Using FLEUR at the PBE level, I obtained the effective electron mass, effective hole mass and band gap of 16 crystals that contain fluorine, as listed below. I took the crystal structures from earlier relaxations with PBEsol. Unlike the other columns, the mean atomic mass comes from the formula and not from any calculation.

| crystal | structure | mean atomic mass (u) | electron mass (mₑ) | hole mass (mₑ) | band gap (eV) |
|---|---|---|---|---|---|
| K3TeF | Pm-3m | 52.8 | 0.28 | 0.68 | 2.597 |
| MgF2 | rutile | 20.8 | 0.53 | 3.04 | 7.111 |
| CdPbF4 | P4/mmm | 65.9 | 0.48 | 2.29 | 3.007 |
| SrMgF4 | R-3m | 31.3 | 0.50 | 3.29 | 5.996 |
| BaAuTeF | P4/nmm | 120.2 | 0.35 | 0.39 | 0.681 |
| Cd3PbF8 | Pm-3m | 58.0 | 1.97 | 2.20 | 2.821 |
| HfSnN2F2 | P-4m2 | 60.5 | 0.34 | 1.62 | 1.658 |
| BaF2 | fluorite | 58.4 | 0.49 | 3.41 | 6.900 |
| Rb2KBiF6 | Fm-3m | 53.3 | 2.54 | 1.97 | 4.778 |
| Tl2BrF | P4/mmm | 126.9 | 0.41 | 0.31 | 1.328 |
| YOF | R-3m | 41.3 | 1.32 | 2.93 | 5.072 |
| BeCdF4 | Cmmm | 32.9 | 0.53 | 1.45 | 3.924 |
| ZrHfN2F2 | P-4m2 | 56.0 | 1.24 | 1.52 | 3.453 |
| MgZnH2F2 | Cmmm | 21.6 | 0.44 | 0.76 | 1.080 |
| MgF2 | fluorite | 20.8 | 0.50 | 1.99 | 6.475 |
| SrPbF4 | R-3m | 61.8 | 0.60 | 4.79 | 4.597 |

Crystals with a larger band gap mostly have a larger effective hole mass as well. Not every pair follows this. For MgF2 (fluorite) the band gap is 6.475 eV and for SrPbF4 it is 4.597 eV, so MgF2 (fluorite) has the larger band gap, yet the effective hole mass of MgF2 (fluorite), 1.99 mₑ, is smaller than that of SrPbF4, 4.79 mₑ. The same happens for Rb2KBiF6 and CdPbF4. Of the two, Rb2KBiF6 has the larger band gap (4.778 eV, compared with 3.007 eV for CdPbF4), and still its effective hole mass, 1.97 mₑ, is smaller than the 2.29 mₑ I get for CdPbF4. Split into two groups, the table gives a mean effective hole mass of 3.09 mₑ for the 3 crystals that contain lead and 1.80 mₑ for all others. Among these crystals, the effective hole mass of SrPbF4 is largest, at 4.79 mₑ, while that of Tl2BrF is smallest, at 0.31 mₑ.